Crystals that contain palladium: densities of states near the Fermi level

Calculations with BLYP in VASP provided the densities of states near the Fermi level of 8 crystals that contain palladium, which are summarized in the table below. The geometries were taken from an earlier relaxation with PBEsol. The mean atomic mass requires no calculation of the crystal. It is obtained from the formula alone.

| crystal | mean atomic mass (u) | DOS within 0.2 eV of the Fermi level (states/eV per atom) |
|---|---|---|
| FeCoAuPd (Pmmm) | 104.54 | 0.872 |
| Mn2PdPt (Pmmm) | 102.84 | 0.585 |
| CoPdSn2 (P-3m1) | 100.69 | 0.551 |
| Ni2PdPtGe4 (Pm) | 88.68 | 0.316 |
| NiPdGe2 (Pmc2_1) | 77.59 | 0.256 |
| PdS (NiAs type) | 69.24 | 0.512 |
| MnFeNi5Pd (Pmm2) | 63.83 | 0.748 |
| PdF2 (rutile) | 48.14 | 0.810 |

Comparing the mean atomic mass with the density of states near the Fermi level across the table reveals no consistent pattern. Averaged over the 3 crystals that contain nickel, the density of states near the Fermi level is 0.440 states/eV per atom. For the remaining crystals the average is 0.666 states/eV per atom.

The density of states near the Fermi level ranges from 0.256 states/eV per atom for NiPdGe2 to 0.872 states/eV per atom for FeCoAuPd. FeCoAuPd and Mn2PdPt have nearly the same mean atomic mass (104.54 u and 102.84 u), but their density of states near the Fermi level differs clearly: 0.872 states/eV per atom against 0.585 states/eV per atom.